## Minimum optical phonon frequency and static permittivity of crystals that contain cadmium

We run PBEsol calculations in VASP 6.6.1 on 12 crystals that contain cadmium and collect their minimum optical phonon frequency and static permittivity in the table below.

```
crystal                    min. optical phonon at Γ (cm⁻¹)  static relative permittivity
MgZn2CdS4 (Pm)                                       46.17                             9
Mg3CdF8 (Cmmm)                                       63.88                             6
MgCdSn2O6 (R3)                                      118.02                            12
MgCdTe2 (I-42d)                                      39.03                             9
Mg3CdSe3S (R3m)                                      58.70                             8
CsCdF3 (cubic perovskite)                            77.25                            10
Sc2CdO4 (spinel)                                    122.99                            16
Mg2ZnCdSe4 (Pm)                                      41.43                             9
ZrCdO3 (R-3)                                        109.95                            17
ZnCdC2O6 (R-3)                                      119.37                            10
Mg3Cd3SeS5 (P3m1)                                    27.06                             8
Al2CdS4 (spinel)                                     96.40                            11
```

ZrCdO3 has the highest static permittivity in the table, 17, and Mg3CdF8 has the lowest, 6. If we compare any two crystals, the one with the higher minimum optical phonon frequency most often has the higher static permittivity as well. Take Mg3CdF8 and MgCdTe2. The minimum optical phonon frequency of Mg3CdF8 is higher, 63.88 cm⁻¹ against 39.03 cm⁻¹, but its static permittivity, 6, is lower than that of MgCdTe2, 9. The 4 crystals that contain oxygen have a mean static permittivity of 14, and the others have one of 9.